**Zinc vacancies, outward shift of the neighbours and maximum shift of a host atom from calculation**

Calculations with PBEsol in VASP give the outward shift of the neighbours and maximum shift of a host atom of the 15 zinc vacancies shown in the table.

| crystal | crystal structure | defect | mean outward shift of neighbours (Å) | max. shift of a host atom (Å) |
|---|---|---|---|---|
| Zn4CdTe5 | R3m | Zn vacancy (site 3 of 4), cell of 29 atoms | -0.17 | 0.215 |
| Zn2InCuSe4 | I-42m | Zn vacancy, cell of 31 atoms | -0.16 | 0.164 |
| Zn3Se2S | P3m1 | Zn vacancy (next to 1 S and 3 Se), cell of 23 atoms | -0.12 | 0.138 |
| Mg2Zn3S5 | R3m | Zn vacancy (site 2 of 3), cell of 29 atoms | -0.02 | 0.082 |
| LiZn | CsCl type | Zn vacancy, cell of 31 atoms | -0.13 | 0.194 |
| ZnS | zinc blende | Zn vacancy, cell of 31 atoms | -0.08 | 0.084 |
| Zn3SeS2 | P3m1 | Zn vacancy (next to 4 S), cell of 23 atoms | -0.05 | 0.097 |
| Zn2CdHg3Te6 | P3m1 | Zn vacancy (site 2 of 2), cell of 35 atoms | -0.10 | 0.403 |
| RbZn4As3 | P4/mmm | Zn vacancy, cell of 31 atoms | -0.09 | 0.242 |
| ZnAg3 | P6_3/mmc | Zn vacancy, cell of 23 atoms | -0.01 | 0.043 |
| Zn5CdS6 | P3m1 | Zn vacancy (site 3 of 5), cell of 35 atoms | -0.09 | 0.283 |
| Mg2ZnO3 | P-3m1 | Zn vacancy, cell of 23 atoms | 0.08 | 0.094 |
| MgZn5Te2S4 | P3m1 | Zn vacancy (site 4 of 5), cell of 35 atoms | -0.25 | 0.295 |
| ZnGeO3 | R3c | Zn vacancy, cell of 39 atoms | 0.08 | 0.120 |
| ZnTe | zinc blende | Zn vacancy, cell of 31 atoms | -0.21 | 0.209 |

The outward shift of the neighbours broadly runs against the maximum shift of a host atom: crystals whose maximum shift of a host atom is larger mostly have a smaller outward shift of the neighbours. The tendency does not hold for the Zn vacancy in Zn2CdHg3Te6 and the Zn vacancy in ZnTe: the maximum shift of a host atom of the Zn vacancy in Zn2CdHg3Te6 is larger (0.403 Å against 0.209 Å), while its outward shift of the neighbours is larger (-0.10 Å against -0.21 Å).